# Calculated longitudinal speed of sound, linear thermal expansion coefficient at 300 K, shear modulus and lattice parameter a of crystals of space group Pm-3m that contain carbon

Below are 6 crystals of space group Pm-3m that contain carbon, each with its longitudinal speed of sound, linear thermal expansion coefficient at 300 K, shear modulus and lattice parameter a as calculated with PBEsol in Quantum ESPRESSO 7.5.

```
crystal	longitudinal speed of sound (km/s)	linear thermal expansion at 300 K (×10⁻⁶/K)	shear modulus (GPa)	a (Å)
HfNb3C4	7.956	5.42	213	4.4841
Zr3NbC4	8.483	6.09	187	4.6073
Ti3AlC	8.501	6.12	109	4.1394
Y3PbC	4.920	8.71	64	4.8544
Hf3NbC4	6.783	5.69	203	4.5646
Ti3NbC4	9.790	5.59	203	4.3369
```

Ranking the crystals by longitudinal speed of sound and by lattice parameter a gives broadly opposite orders, with a higher longitudinal speed of sound usually meaning a smaller lattice parameter a. The tendency does not hold between Zr3NbC4 and HfNb3C4: the longitudinal speed of sound is 8.483 km/s for Zr3NbC4 and 7.956 km/s for HfNb3C4, but the lattice parameter a is 4.6073 Å for Zr3NbC4 and 4.4841 Å for HfNb3C4, so Zr3NbC4 has the larger lattice parameter a.